## Comparison of crystals that contain strontium by density and minimum direct gap

We calculate density and minimum direct gap for 8 crystals that contain strontium with PBE+D3(BJ), using CP2K 2026.2, and list them below.

```
crystal,structure,density (g/cm³),minimum direct gap (eV)
SrH2,fluorite,3.002,2.9
BaSrMgTeO6,F-43m,5.875,1.6
SrZn2As2,P-3m1,5.550,0.3
SrTe,rock salt,4.949,2.6
SrBrF,P4/nmm,4.687,5.1
SrCuBiSe3,Cmcm,6.707,1.3
SrAl2B2Se7,R32,3.197,1.9
Sr2IN,R-3m,4.943,1.9
```

- The density is highest for SrCuBiSe3, at 6.707 g/cm³, and lowest for SrH2, at 3.002 g/cm³.
- As a rule, where the density is higher, the minimum direct gap is smaller.
- Compare SrTe with SrAl2B2Se7: the density of SrTe is higher at 4.949 g/cm³ (against 3.197 g/cm³), but its minimum direct gap of 2.6 eV is larger than the 1.9 eV of SrAl2B2Se7.